The maximum zone-centre phonon frequency without LO shift and density of states near the Fermi level given here for 9 crystals that contain cobalt were calculated, with r2SCAN as the method and the unnamed code as the code.

| crystal | max. phonon at Γ, no LO shift (cm⁻¹) | DOS within 0.2 eV of the Fermi level (states/eV per atom) |
|---|---|---|
| CoH (rock salt) | 678.21 | 0.436 |
| ZrCo3B2 (P6/mmm) | 659.35 | 0.492 |
| ZrTaCo4Si4 (Cmmm) | 549.05 | 0.405 |
| TiCo2 (cubic Laves) | 382.90 | 1.334 |
| Al3CoAg (P3m1) | 375.99 | 0.246 |
| NbCo6W (P-6m2) | 311.70 | 0.891 |
| CoCu (Amm2) | 274.96 | 0.660 |
| MnCoRhGe (F-43m) | 260.10 | 0.267 |
| CoAuSn (I4/mmm) | 220.22 | 0.680 |

The density of states near the Fermi level does not follow the maximum zone-centre phonon frequency without LO shift in any clear way in this set.